The table holds 13 crystals of two elements. It lists their maximum zone-centre phonon frequency without LO shift and formation energy. SIESTA 5.4.2 was used to compute these with PBE.

| crystal | structure | max. phonon at Γ, no LO shift (cm⁻¹) | formation energy (eV/atom) |
|---|---|---|---|
| Fe3Ag | Cu3Au type | 299.4 | 0.3424 |
| AgAs2 | I4/mcm | 214.6 | 0.2662 |
| AgS | zinc blende | 203.2 | 0.1677 |
| VRe4 | Fmmm | 273.2 | 0.0710 |
| Fe3Pd | Cu3Au type | 293.3 | 0.0549 |
| HgSb4 | P2_1/c | 167.0 | 0.0354 |
| Mg5Hg | P2/m | 283.1 | -0.1102 |
| LaCu2 | P6/mmm | 190.5 | -0.1794 |
| Na3Bi | P6_3/mmc | 194.0 | -0.3254 |
| BaSi2 | P4_132 | 345.8 | -0.4425 |
| Al3Pt | P4/mmm | 302.1 | -0.4672 |
| RuO2 | rutile | 692.5 | -1.0719 |
| RbI | CsCl type | 56.1 | -1.7900 |

The formation energy does not follow the maximum zone-centre phonon frequency without LO shift in any clear way here. Of all crystals here, RuO2 has the highest maximum zone-centre phonon frequency without LO shift. Its value is 692.5 cm⁻¹. The lowest maximum zone-centre phonon frequency without LO shift is that of RbI, at 56.1 cm⁻¹.